MACE-MPA-0 calculations in MACE gave the distance to the site's neighbours and change in volume per atom listed here for 11 point defects in crystals that contain carbon.

| crystal | crystal structure | defect | mean distance to neighbours (Å) | change in volume (%) |
|---|---|---|---|---|
| MgZrCu2C2 | P4/mmm | 25% N | 1.929 | -2.01 |
| ZrTi2VC4 | Pmmm | Nb-doped, cell of 32 atoms | 2.201 | 1.72 |
| Si6SnC7 | R3m | 16.7% Ga | 2.019 | 2.68 |
| Y2CBrN3 | Cmmm | S-doped, cell of 28 atoms | 2.588 | 4.72 |
| HfNbCN | P3m1 | 25% W | 2.218 | -1.01 |
| Ca3TeC | Pm-3m | 25% As | 3.469 | -2.58 |
| VGaC2 | P6_3mc | 25% Hg | 2.304 | 4.27 |
| SiCO4 | P1 | Ge-doped, cell of 24 atoms | 1.763 | 5.55 |
| TaC | rock salt | As-doped, cell of 54 atoms | 2.213 | 0.11 |
| HfTiSiC | Pm | In-doped, cell of 32 atoms | 2.705 | 1.98 |
| Na2PdC2 | P-3m1 | Ag-doped, cell of 30 atoms | 2.052 | 0.17 |

The distance to the site's neighbours does not follow the change in volume per atom in any clear way here. The 3 crystals that contain silicon have a mean change in volume per atom of 3.40 %, the others one of 0.67 %. The largest change in volume per atom belongs to Ge-doped SiCO4 (5.55 %), the smallest to Ca3TeC with 25% As (-2.58 %).